**Computed values: surface energy and electron affinity of films with (0001) faces**

Here we look at 9 films with (0001) faces. For each one, the table gives the surface energy and electron affinity as calculated with r2SCAN using GPAW.

```
crystal        crystal structure    film  surface energy (J/m²)  electron affinity (eV)
GaP(0001)                   R-3m   6.4 Å                    0.9                    2.83
SnO2(0001)                P3_221  10.4 Å                    0.7                    5.33
Na3Sb(0001)             P6_3/mmc   9.5 Å                    0.3                    1.85
Sr3CrN3(0001)             P6_3/m   5.2 Å                    0.7                    1.79
BeF2(0001)                P3_121   5.2 Å                    1.0                    1.82
ScInO3(0001)                 R-3   9.6 Å                    1.3                    3.06
Lu2S3(0001)                 R-3c  12.0 Å                    0.4                    4.83
LuOF(0001)                  R-3m  18.6 Å                    1.2                    1.67
HfC(0001)               P6_3/mmc  11.6 Å                    1.7                    3.52
```

It is worth checking whether surface energy and electron affinity are related. For these crystals, no clear link can be seen. Looking down the column, SnO2(0001) has the largest electron affinity in the table (5.33 eV), while LuOF(0001) has the smallest (1.67 eV).